We calculated the band gaps of 10 crystals that contain aluminium with revPBE+D3(BJ) in SIESTA, and the results are listed below. The atomic positions and cell shapes were relaxed in advance, using PBEsol. The mean atomic mass is fixed by the formula, so it is not a calculated result like the rest. Band gaps from revPBE+D3(BJ) are typically smaller than measured band gaps.

```
crystal        structure  band gap (eV)  mean atomic mass (u)
Al4SbAs3           P-43m           0.82                  56.8
Al2SbAs            P-4m2           0.83                  62.7
Al4Sb3As           P-43m           0.93                  68.5
Al3In2As5            R3m           0.99                  68.5
AlSb         zinc blende           1.34                  74.4
Al3In2As2P3          R3m           1.50                  55.3
AlAs         zinc blende           1.57                  51.0
AlB2N3              P3m1           3.03                  15.1
ZnAl2O4           spinel           4.22                  26.2
LiAlO2          P4_12_12           4.82                  16.5
```

The band gap ranges from 0.82 eV for Al4SbAs3 up to 4.82 eV for LiAlO2. The band gap and the mean atomic mass mostly pull in opposite directions here: a larger band gap usually comes with a lower mean atomic mass. Not all crystals follow this pattern. The band gap is larger for AlSb (1.34 eV) than for Al4SbAs3 (0.82 eV), whereas the mean atomic mass of AlSb (74.4 u) is higher than that of Al4SbAs3 (56.8 u). Taking the 6 crystals that contain arsenic on their own, their band gap averages 1.11 eV. For the remaining crystals the mean is 3.35 eV.